# A comparison of Young's modulus, elastic constant C33 and elastic constant C13 across crystals of space group R3

This table summarises the Young's modulus, elastic constant C33 and elastic constant C13 of 13 crystals of space group R3. The values are not measured but were calculated with MACE-MPA-0 in MACE.

\begin{tabular}{lrrr}
\hline
crystal & Young's modulus (GPa) & C33 (GPa) & C13 (GPa) \\
\hline
TiFe2BiO6 & 89 & 160 & 87.65 \\
SnSbPS6 & 46 & 48 & 22.89 \\
HfZnCdSnO6 & 195 & 225 & 115.57 \\
Co3WSi3Ge & 234 & 363 & 141.76 \\
Li2TaOsS6 & 44 & 82 & 37.23 \\
RbLiBi2O6 & 95 & 111 & 29.66 \\
WMoN2 & 575 & 956 & 243.74 \\
Al2In2S3O3 & 54 & 114 & 36.06 \\
MgZn5Se6 & 60 & 96 & 32.23 \\
ScGaO3 & 185 & 216 & 66.04 \\
KHgAs3O6 & 12 & 53 & 16.52 \\
Nb2GeO6 & 82 & 84 & 8.33 \\
ScTi2FeO6 & 127 & 192 & 122.91 \\
\hline
\end{tabular}

At the extremes of the table are WMoN2, whose Young's modulus of 575 GPa is the highest Young's modulus listed, and KHgAs3O6, whose Young's modulus of 12 GPa is the lowest Young's modulus. In general, the Young's modulus increases with the elastic constant C33, although the correspondence is not strict. One departure concerns Al2In2S3O3 and Nb2GeO6. With an elastic constant C33 of 114 GPa, Al2In2S3O3 exceeds Nb2GeO6 (84 GPa), while its Young's modulus, at 54 GPa, is lower than that of Nb2GeO6, at 82 GPa.